## A table of gap between filled and empty levels, distance to the site's neighbours and change in volume per atom for lead-doped crystals that contain fluorine

Each row is one of 8 lead-doped crystals that contain fluorine, with its gap between filled and empty levels, distance to the site's neighbours and change in volume per atom as calculated with PBEsol in Quantum ESPRESSO.

```
crystal     crystal structure                                                                defect  gap between filled and empty levels (eV)  mean distance to neighbours (Å)  change in volume (%)
TiInF4                  P-43m                                            Pb-doped, cell of 24 atoms                                     0.000                           3.4456                14.392
TlPF6                    R-3m                                            Pb-doped, cell of 32 atoms                                     0.156                           3.0813                -0.153
KCr2TlF6                Fm-3m                                            Pb-doped, cell of 40 atoms                                     0.000                           2.7942                 0.874
NaLi2F3                P2_1/m                                            Pb-doped, cell of 24 atoms                                     0.000                           2.6778                22.122
Na6S2ClO8F              Fm-3m                                            Pb-doped, cell of 36 atoms                                     0.000                           2.6437                 2.824
SrF2                   I4/mmm  Pb-doped, −2.25% biaxial strain in the (001) plane, cell of 24 atoms                                     5.841                           2.5115                 0.594
AgHF2                    R-3m                                            Pb-doped, cell of 32 atoms                                     0.000                           2.4507                 3.190
InF3                     R-3c  Pb-doped, −1.5% biaxial strain in the (0001) plane, cell of 32 atoms                                     0.147                           2.2225                 1.567
```

There is no obvious connection in this table between the gap between filled and empty levels of a crystal and its distance to the site's neighbours. Nothing in the table has a distance to the site's neighbours above that of Pb-doped TiInF4, 3.4456 Å, or below that of Pb-doped InF3, 2.2225 Å.